Crystals that contain gold and their calculated minimum optical phonon frequency, formation energy and maximum zone-centre phonon frequency without LO shift

The table lists the minimum optical phonon frequency, formation energy and maximum zone-centre phonon frequency without LO shift of 6 crystals that contain gold, calculated with PET-OMat-S in UPET.

| crystal | min. optical phonon at Γ (cm⁻¹) | formation energy (eV/atom) | max. phonon at Γ, no LO shift (cm⁻¹) |
|---|---|---|---|
| MnAuSb (half-Heusler) | 116 | 0.019 | 131 |
| Au3Sb (P-6m2) | 34 | 0.122 | 131 |
| Cu2AuBi3 (P-3m1) | 29 | 0.061 | 195 |
| CuAg2AuSn2 (P-3m1) | 20 | 0.077 | 128 |
| Al2Au2C3 (R3m) | -64 | 0.781 | 646 |
| CuAuPd2 (P3m1) | 52 | -0.046 | 223 |

Crystals with a higher minimum optical phonon frequency tend to have a lower formation energy. MnAuSb and CuAuPd2 run counter to this trend. The minimum optical phonon frequency is 116 cm⁻¹ for MnAuSb and 52 cm⁻¹ for CuAuPd2, whereas the formation energy is 0.019 eV/atom and -0.046 eV/atom, so that the formation energy of MnAuSb is higher despite its higher minimum optical phonon frequency. The mean formation energy is 0.031 eV/atom among the 3 crystals that contain copper and 0.307 eV/atom among the remainder. Imaginary phonon frequencies are listed in the table as negative values. Each such entry indicates that the structure is not stable in this form.